I calculated the density of states near the Fermi level, density, mean nearest-neighbour distance and formation energy of 19 crystals that contain niobium with r2SCAN, using VASP, and collected the results in the table below.

```
crystal	structure	DOS within 0.2 eV of the Fermi level (states/eV per atom)	density (g/cm³)	mean nearest-neighbour distance (Å)	formation energy (eV/atom)
KLaNb2O6	P4/mmm	0.29	5.82	2.170	-3.046
Hf2TiNbN4	I-4m2	0.41	10.56	2.195	-1.780
TiTa2NbN4	I-4m2	0.44	11.12	2.170	-1.296
TiNb2CN2	I4/mmm	0.33	7.12	2.127	-1.237
HfTiNb2C2N2	P3m1	0.20	8.81	2.203	-1.210
TaNb2P3	Cm	0.17	7.99	2.537	-1.066
Nb2CrCN2	P-3m1	0.27	7.39	2.142	-0.911
TaNb3As2P2	Pmm2	0.15	8.34	2.567	-0.903
Nb4VC2N3	P-6m2	0.49	7.46	2.207	-0.828
ZrHfNb2Si4	Pmm2	0.40	6.95	2.627	-0.454
TaNbGe4	F222	0.31	9.62	2.617	-0.224
NbWSiGe	Pmm2	0.49	9.86	2.570	-0.078
Nb2W3	Fmmm	0.51	14.73	2.752	-0.050
NbW5	Cmmm	0.38	17.25	2.740	-0.032
NbMoSi2	R-3m	0.82	6.28	2.514	0.026
NbRe3	Cmmm	0.91	17.50	2.689	0.051
NbCrSiC	Pmm2	0.64	6.21	2.219	0.075
Nb2Cd3Sb4	P-43m	0.75	6.38	2.748	0.197
Nb3Ag4	I4/mmm	0.60	9.54	2.799	0.317
```

The density of states near the Fermi level ranges from 0.15 states/eV per atom for TaNb3As2P2 up to 0.91 states/eV per atom for NbRe3. On the whole, a higher density of states near the Fermi level goes with a higher formation energy in this table. This does not hold for Hf2TiNbN4 and TaNb3As2P2: Hf2TiNbN4 has the higher density of states near the Fermi level of the two, 0.41 states/eV per atom against 0.15 states/eV per atom, and still the lower formation energy, −1.780 eV/atom against −0.903 eV/atom. I see the same kind of exception for TiTa2NbN4 and TaNbGe4. With 0.44 states/eV per atom, TiTa2NbN4 has a higher density of states near the Fermi level than TaNbGe4 with 0.31 states/eV per atom, but its formation energy of −1.296 eV/atom is lower than the −0.224 eV/atom of TaNbGe4. The 4 crystals that contain tantalum have a mean density of states near the Fermi level of 0.27 states/eV per atom, the others one of 0.50 states/eV per atom.